### Single layers and their computed ionisation energy and band gap

Using VASP 6.6.1 with HSEsol, the ionisation energy and band gap were calculated for 19 single layers, and the table below presents them side by side. The structures used here were not relaxed with the same method but had been relaxed beforehand with PBEsol.

| crystal | ionisation energy (eV) | band gap (eV) |
|---|---|---|
| SnO2 | 9.71 | 4.30 |
| GeS2 | 6.35 | 2.60 |
| InSe | 6.58 | 2.50 |
| Hf2Se3S | 6.16 | 1.18 |
| NiI2O8 | 9.75 | 2.93 |
| HfS3 | 6.52 | 1.85 |
| BP | 5.43 | 1.34 |
| Al2SeS | 6.62 | 2.77 |
| SnPHO3 | 6.80 | 5.10 |
| WS2 | 6.13 | 2.48 |
| ZnBi2S4 | 6.50 | 1.81 |
| HfSe2 | 6.01 | 1.12 |
| Ge4TeSe3 | 4.41 | 1.11 |
| ZrHfSe2S2 | 6.26 | 1.08 |
| Hf4SeS7 | 6.76 | 1.70 |
| SbAsTe2S | 5.05 | 0.81 |
| Hf4Se3S5 | 6.40 | 1.35 |
| Zr2TiSnS8 | 6.90 | 1.42 |
| KBiCl4 | 8.13 | 3.58 |

NiI2O8 stands out with an ionisation energy of 9.75 eV, the highest in the table, while the ionisation energy of Ge4TeSe3, at 4.41 eV, is the lowest. If we order the crystals by band gap, we see that those with a larger band gap mostly also have a higher ionisation energy, though not in every case. Compare GeS2 with Zr2TiSnS8: GeS2 has the larger band gap, 2.60 eV against 1.42 eV, while its ionisation energy of 6.35 eV is lower than the 6.90 eV of Zr2TiSnS8. A further exception is BP: its band gap of 1.34 eV is larger than the 1.08 eV of ZrHfSe2S2, yet its ionisation energy, 5.43 eV, is lower than that of ZrHfSe2S2, 6.26 eV. The 3 crystals that contain oxygen have a mean ionisation energy of 8.75 eV, compared with 6.26 eV for the remaining ones.